# Calculated volume per atom and formation energy of crystals of space group Cmcm

This table holds calculated volume per atom and formation energy for 9 crystals of space group Cmcm, obtained with PBE in VASP. The mean atomic mass was not a calculated result but followed from the formula. Compared with measurements, PBE usually gives slightly larger volumes and therefore slightly lower densities.

```
crystal     mean atomic mass (u)  volume per atom (Å³)  formation energy (eV/atom)
Er2V9Co3                      69                  14.9                       0.015
Cr3NiB2C                      35                   8.5                      -0.211
TbAl2In2Fe                    83                  19.9                      -0.328
NdIn4Ni                      110                  22.9                      -0.367
K2AgAs                        65                  30.9                      -0.406
NiW3B3                        92                  10.4                      -0.425
Y3VB7                         36                  11.7                      -0.628
Sc3Fe2Ge3                     58                  16.7                      -0.633
Er3FeGe3                     111                  20.4                      -0.664
```

We saw no clear link between the formation energy and the mean atomic mass of these crystals. For the crystals that contain iron, 3 in all, the mean formation energy came to -0.542 eV/atom. The others averaged -0.337 eV/atom.